The following table gives 10 crystals that contain hafnium together with their minimum direct gaps, as obtained from r2SCAN calculations run in VASP 6.6.1. The structures themselves come from an earlier relaxation with PBE, not from the method used for the properties. Unlike the other columns, the mean atomic mass needs no calculation of this kind, since it is fixed by the formula. Whether all of these crystals can be made is not something these calculations can answer. Some of them exist only on paper.

```
crystal      structure  minimum direct gap (eV)  mean atomic mass (u)
ZrHf3O8           Immm                    4.237                  62.9
Hf2GeO6           Immm                    1.464                  58.4
ZrHf2TiO8           P2                    3.380                  52.0
MgHfO3            Cmce                    3.961                  50.2
Hf3SiGe2O12         P2                    4.921                  50.0
HfTiO4          P2_1/c                    2.472                  48.4
Ca2HfSnO6         I4/m                    4.708                  47.3
HfTiGe2O8         Cmmm                    1.840                  41.6
ZrHfTi2O8        P-4m2                    2.731                  41.1
ZrHfTi2O8           Pm                    2.522                  41.1
```

Hf3SiGe2O12 stands out with the largest minimum direct gap in the table (4.921 eV), while the smallest minimum direct gap belongs to Hf2GeO6 (1.464 eV). If you compare the mean atomic mass with the minimum direct gap crystal by crystal, no clear trend appears. If we separate out the 5 crystals that contain titanium, their minimum direct gap averages 2.589 eV, against 3.858 eV for the others.